Listed below are 12 point defects in crystals that contain tin with their maximum gap near the Fermi level and change in volume per atom, all calculated with PBEsol in VASP.

```
crystal     crystal structure                                           defect  max. gap near the Fermi level (eV)  change in volume (%)
SnSiO4                   P2_1                       Ge-doped, cell of 36 atoms                               3.199                -2.222
HfSi2SnO8               I-4m2                       In-doped, cell of 36 atoms                               2.437                 3.977
GeSnS4                    I-4                       In-doped, cell of 30 atoms                               1.798                -0.820
HfSnO4                   Cmmm   12.5% F, +3% biaxial strain in the (001) plane                               1.763                 3.013
Mg2SiSnN4                 I-4    10% In, +3% biaxial strain in the (001) plane                               1.691                 1.857
MgZnSnO4                 Imma                       Ge-doped, cell of 28 atoms                               1.058                -2.572
Sr2SnS4                  Ama2                                         12.5% Cl                               1.040                 2.692
ZnSnO3                    R3c                       In-doped, cell of 40 atoms                               0.949                 2.491
Si3Ge2SnN8                 Pm                       Bi-doped, cell of 28 atoms                               0.777                 3.196
CdCu2SnS4               I-42m                                           25% Mg                               0.503                 5.247
SnC                    P6_3mc  25% V, +0.8% biaxial strain in the (0001) plane                               0.447                -5.151
ZrTiPd2Sn2              P-4m2                                         12.5% Cu                               0.352                -0.777
```

Values of maximum gap near the Fermi level range from 0.352 eV for ZrTiPd2Sn2 with 12.5% Cu up to 3.199 eV for Ge-doped SnSiO4. Here, maximum gap near the Fermi level and change in volume per atom show no consistent connection. Of the entries, 4 contain silicon. Their mean maximum gap near the Fermi level is 2.026 eV, against 0.989 eV for the remainder.